The table lists the electron mean free path at 300 K, phonon-limited resistivity at 300 K and volume per atom of 18 crystals of two elements, all calculated with r2SCAN in the unnamed code.

```
crystal    structure  electron mean free path at 300 K (nm)  resistivity from phonons at 300 K (μΩ cm)  volume per atom (Å³)
HfB2          P6/mmm                                  45.89                                        5.0                   9.9
TiC        rock salt                                  23.26                                       11.7                  10.1
ZrB2          P6/mmm                                  47.13                                        5.2                  10.3
Ti6C5           C2/m                                  12.02                                       16.3                  11.1
Ni2Ge          P-62m                                   9.89                                       16.9                  11.7
CuIr         WC type                                   3.32                                       23.0                  13.2
V7Rh           Im-3m                                   2.59                                       37.9                  13.2
TiIr3     Cu3Au type                                   7.53                                       12.8                  14.3
Pt2W            Cmcm                                   9.21                                       22.7                  15.2
Ti6O           P-31m                                   3.04                                       65.6                  15.2
NbPt3       P6_3/mmc                                   7.42                                       41.1                  15.7
Ti3W5          Im-3m                                   3.25                                       18.2                  15.8
TiAl            Pmma                                   4.70                                       29.7                  16.0
Al5Rh         I4/mcm                                   6.66                                       43.6                  16.4
Nb3Au           Cmmm                                   5.87                                       18.8                  17.7
ScAl2    cubic Laves                                   9.50                                       16.5                  18.0
Zr2Ni         I4/mcm                                   2.22                                       83.5                  18.3
LuIn3     Cu3Au type                                  10.07                                       12.3                  23.7
```

Of all entries, Zr2Ni shows the highest phonon-limited resistivity at 300 K (83.5 μΩ cm), while HfB2 shows the lowest (5.0 μΩ cm). On the whole, the electron mean free path at 300 K falls as the phonon-limited resistivity at 300 K rises: where the phonon-limited resistivity at 300 K is higher, the electron mean free path at 300 K is mostly shorter. NbPt3 and Ti3W5 run against this trend: NbPt3 has the higher phonon-limited resistivity at 300 K (41.1 μΩ cm against 18.2 μΩ cm), yet its electron mean free path at 300 K is longer, 7.42 nm against 3.25 nm.